### Computed maximum shift of a host atom, maximum gap near the Fermi level and defect formation energy for point defects in crystals that contain germanium

Calculations with rev-vdW-DF2, carried out in Quantum ESPRESSO, provided the maximum shift of a host atom, maximum gap near the Fermi level and defect formation energy of the 13 point defects in crystals that contain germanium given in the table.

```
crystal      crystal structure                                                defect  max. shift of a host atom (Å)  max. gap near the Fermi level (eV)  defect formation energy (eV)
GeSe                       R3m                          Ge vacancy, cell of 31 atoms                          0.121                               0.460                         1.041
Sc2Ge2Te5                P-3m1  Te vacancy (next to 3 Ge and 3 Sc), cell of 35 atoms                          0.576                               0.345                         2.489
GeBiSbSe4                  R3m                   Se-on-Sb antisite, cell of 28 atoms                          0.221                               0.352                         1.357
GeBiSb3Te7                P3m1            Sb vacancy (site 3 of 3), cell of 35 atoms                          0.224                               0.399                         1.576
GeBi3SbTe7                P3m1     Sb-on-Bi antisite (site 3 of 3), cell of 36 atoms                          0.068                               0.338                         0.254
GeBi2Sb2Te7              P-3m1                   Bi-on-Sb antisite, cell of 36 atoms                          0.068                               0.269                        -0.255
GeBiSbTe4                  R3m                   Te-on-Bi antisite, cell of 28 atoms                          0.135                               0.207                         1.113
Ge2SbAsTe5                P3m1  Te vacancy (next to 3 Ge and 3 Sb), cell of 35 atoms                          0.214                               0.288                         1.832
YGe2SbTe5                 P3m1  Te vacancy (next to 3 Ge and 3 Sb), cell of 35 atoms                          0.315                               0.307                         2.244
Ge2As2Te5                P-3m1                      F interstitial, cell of 37 atoms                          0.066                               0.268                        -1.738
Ge4TeSe2S                   Pm     Te-on-Se antisite (site 2 of 2), cell of 32 atoms                          0.149                               0.622                         0.454
GeBi4Te7                 P-3m1     Ge-on-Bi antisite (site 2 of 2), cell of 36 atoms                          0.171                               0.349                         0.744
Ge2SeS                  Pmn2_1                    Se-on-S antisite, cell of 32 atoms                          0.088                               0.842                         0.258
```

- The defect formation energies and maximum shifts of a host atom in the table are broadly correlated: crystals with a higher defect formation energy mostly show a larger maximum shift of a host atom.
- One deviation from the trend is found when the Ge vacancy in GeSe is compared with the Te-on-Se antisite in Ge4TeSe2S: with a higher defect formation energy (1.041 eV against 0.454 eV), the Ge vacancy in GeSe nevertheless has a maximum shift of a host atom that is smaller (0.121 Å against 0.149 Å).
- With 0.576 Å, the Te vacancy in Sc2Ge2Te5 has the largest maximum shift of a host atom of all crystals in the table, whereas the maximum shift of a host atom of the F interstitial in Ge2As2Te5 is smallest, at 0.066 Å.